# Calculated minimum optical phonon frequency, density, band gap and maximum zone-centre phonon frequency without LO shift for a set of crystals that contain aluminium

The following table presents the minimum optical phonon frequency, density, band gap and maximum zone-centre phonon frequency without LO shift of 6 crystals that contain aluminium, as calculated with r2SCAN+D3(BJ) using VASP.

| crystal | structure | min. optical phonon at Γ (cm⁻¹) | density (g/cm³) | band gap (eV) | max. phonon at Γ, no LO shift (cm⁻¹) |
|---|---|---|---|---|---|
| AlPS4 | I222 | 75.03 | 2.131 | 2.82 | 592.12 |
| Al4AsP3 | R3m | 73.35 | 2.753 | 1.64 | 473.07 |
| Al3BSb2As2 | Amm2 | 50.89 | 4.358 | 0.21 | 503.91 |
| AlGaInSb3 | P3m1 | 16.24 | 5.204 | 0.25 | 322.06 |
| AlGaIn2Sb4 | Pmm2 | 41.98 | 5.344 | 0.54 | 308.90 |
| Al2CdSnO6 | P-3m1 | 56.83 | 5.492 | 0.00 | 926.84 |

In general, the band gap tends to be smaller where the density is higher. A counterexample is provided by AlGaIn2Sb4 and Al3BSb2As2. With a density of 5.344 g/cm³, AlGaIn2Sb4 exceeds the 4.358 g/cm³ of Al3BSb2As2 in this respect, yet its band gap is larger: 0.54 eV, as opposed to 0.21 eV for Al3BSb2As2. The largest band gap in the table belongs to AlPS4, with 2.82 eV. The smallest band gap is that of Al2CdSnO6, with 0.00 eV.